## Crystals of space group Pmmn: computed formation energy, volume per atom and maximum atomic spin moment

The following formation energy, volume per atom and maximum atomic spin moment of 10 crystals of space group Pmmn were calculated with VASP 6.6.1 at the PBE+U level.

| crystal | formation energy (eV/atom) | volume per atom (Å³) | max. spin moment of an atom (μB) |
|---|---|---|---|
| RbKV2F8 | -3.226 | 15.8 | 1.89 |
| RbKCr2F8 | -3.102 | 15.4 | 2.90 |
| CaV4CdO8 | -2.488 | 12.6 | 1.84 |
| NaV2O4 | -2.421 | 12.7 | 1.84 |
| K2CrSiO5 | -2.362 | 14.2 | 2.12 |
| SrVCr2O7 | -2.333 | 14.4 | 2.12 |
| K4NaMnO4 | -1.556 | 19.6 | 3.81 |
| RbNa2NiO3 | -1.350 | 17.1 | 1.90 |
| RbTl2CoO3 | -1.145 | 24.6 | 2.84 |
| Gd3Pd6Sb5 | -0.830 | 21.5 | 6.94 |

The formation energy ranges from -3.226 eV/atom for RbKV2F8 to -0.830 eV/atom for Gd3Pd6Sb5. A larger volume per atom generally goes with a higher formation energy across these crystals. Compare RbKV2F8 with NaV2O4: the volume per atom is 15.8 Å³ against 12.7 Å³, while the formation energy is -3.226 eV/atom against -2.421 eV/atom, so the formation energy of RbKV2F8 is lower despite its larger volume per atom. The same deviation occurs for RbKCr2F8 and K2CrSiO5. With a volume per atom of 15.4 Å³ against 14.2 Å³, RbKCr2F8 has the larger volume per atom, while its formation energy (-3.102 eV/atom) is lower than that of K2CrSiO5 (-2.362 eV/atom). The 4 crystals that contain vanadium have a mean formation energy of -2.617 eV/atom, the others one of -1.724 eV/atom.